# Computed values for crystals that contain antimony: mean nearest-neighbour distance, density and formation energy

Calculations with r2SCAN in GPAW 26.7.0 give the mean nearest-neighbour distance, density and formation energy of the 18 crystals that contain antimony listed in the table below. The mean atomic mass needs no calculation of this kind, since the formula determines it.

| crystal | structure | mean atomic mass (u) | mean nearest-neighbour distance (Å) | density (g/cm³) | formation energy (eV/atom) |
|---|---|---|---|---|---|
| BiSb | P4/mmm | 165 | 3.171 | 8.56 | 0.08 |
| PbBiSbTe4 | I-4m2 | 150 | 3.102 | 6.96 | -0.15 |
| BiSbTe4 | C2/m | 140 | 3.095 | 7.08 | -0.05 |
| In6Sb5As | Cm | 114 | 2.767 | 5.62 | -0.26 |
| In2CdGeSb4 | I-42m | 113 | 2.721 | 5.65 | -0.13 |
| Sb3As | R-3m | 110 | 2.728 | 6.22 | 0.01 |
| Ga3In3Sb5As | Cm | 103 | 2.643 | 5.59 | -0.25 |
| Sn2Sb2Te3S2 | Cm | 103 | 2.748 | 5.40 | -0.18 |
| GaIn3Sb2As2 | Pmm2 | 101 | 2.650 | 5.57 | -0.29 |
| Ga2In4Sb3As3 | P-4m2 | 99 | 2.630 | 5.56 | -0.29 |
| Ga6Sb5As | Cm | 92 | 2.587 | 5.51 | -0.26 |
| WMoSbAsP2 | Pm | 90 | 2.422 | 8.72 | -0.16 |
| Nb6AlSb | Pm-3 | 88 | 2.644 | 8.17 | -0.29 |
| Ga4SbAs3 | P3m1 | 78 | 2.484 | 5.34 | -0.36 |
| AlIn2SbP2 | P3m1 | 73 | 2.554 | 4.55 | -0.31 |
| BaSbPO2 | P4/mmm | 64 | 2.391 | 5.83 | -1.16 |
| Al3SbAs2 | P3m1 | 59 | 2.493 | 3.90 | -0.48 |
| Al4Sb2AsP | Pm | 57 | 2.477 | 3.74 | -0.42 |

Crystals with a higher mean atomic mass tend to have a higher formation energy as well, though the rule is not without exceptions. Compare In6Sb5As with WMoSbAsP2. The mean atomic mass is 114 u for In6Sb5As and 90 u for WMoSbAsP2, so that of In6Sb5As is higher. Even so, the formation energy of In6Sb5As, -0.26 eV/atom, is lower than that of WMoSbAsP2, -0.16 eV/atom.